# Maximum shift of a host atom, outward shift of the neighbours and defect formation energy for a set of aluminium vacancies in crystals that contain nitrogen

For 14 aluminium vacancies in crystals that contain nitrogen, the table gives the maximum shift of a host atom, outward shift of the neighbours and defect formation energy as calculated with PET-OMat-S in UPET.

```
crystal     crystal structure                                                                  defect  max. shift of a host atom (Å)  mean outward shift of neighbours (Å)  defect formation energy (eV)
AlGaInN3                 P3m1                              Al vacancy (site 1 of 2), cell of 35 atoms                           0.46                                 0.398                           8.2
ScAl3In2N6               P31m                                            Al vacancy, cell of 35 atoms                           0.44                                 0.339                           8.5
YAlIn2N4                 P3m1  Al vacancy, +1.5% biaxial strain in the (0001) plane, cell of 31 atoms                           0.43                                 0.166                           6.7
Al2InN3                  P3m1                              Al vacancy (site 4 of 4), cell of 35 atoms                           0.40                                 0.346                           8.4
Al3InN4                    Cm                              Al vacancy (site 2 of 3), cell of 31 atoms                           0.38                                 0.286                           8.4
Al2Ga3InN6               P3m1                              Al vacancy (site 1 of 2), cell of 35 atoms                           0.38                                 0.328                           8.4
AlIn2N3                Cmc2_1                                            Al vacancy, cell of 23 atoms                           0.36                                 0.320                           8.6
YSc2Al2N5                C2/m                                            Al vacancy, cell of 29 atoms                           0.29                                 0.212                           7.0
Al5InN6                    Cm                              Al vacancy (site 1 of 5), cell of 35 atoms                           0.29                                 0.254                           9.1
ScAlN2                 P4/mmm                                            Al vacancy, cell of 63 atoms                           0.28                                 0.234                           5.2
AlGa2N3                  Imm2                                            Al vacancy, cell of 29 atoms                           0.25                                 0.230                           9.2
GaAlN2                     Cm                              Al vacancy (site 1 of 3), cell of 35 atoms                           0.22                                 0.216                           9.2
Al5GaN6                    R3                              Al vacancy (site 1 of 3), cell of 47 atoms                           0.21                                 0.182                           9.4
Al3GaB2N6                  Cm                              Al vacancy (site 2 of 3), cell of 35 atoms                           0.19                                 0.081                           7.8
```

In most cases, a crystal whose maximum shift of a host atom is larger also has a larger outward shift of the neighbours. The Al vacancy in YAlIn2N4 and the Al vacancy in Al5InN6 run against this tendency. The Al vacancy in YAlIn2N4 has the larger maximum shift of a host atom, 0.43 Å against 0.29 Å, but its outward shift of the neighbours, 0.166 Å, is smaller than the 0.254 Å of the Al vacancy in Al5InN6. The maximum shift of a host atom ranges from 0.19 Å for the Al vacancy in Al3GaB2N6 to 0.46 Å for the Al vacancy in AlGaInN3. The 8 crystals that contain indium have a mean maximum shift of a host atom of 0.39 Å. The others have a mean of 0.24 Å.

Convention: neutral defects, with energies for atoms exchanged with the pure elements.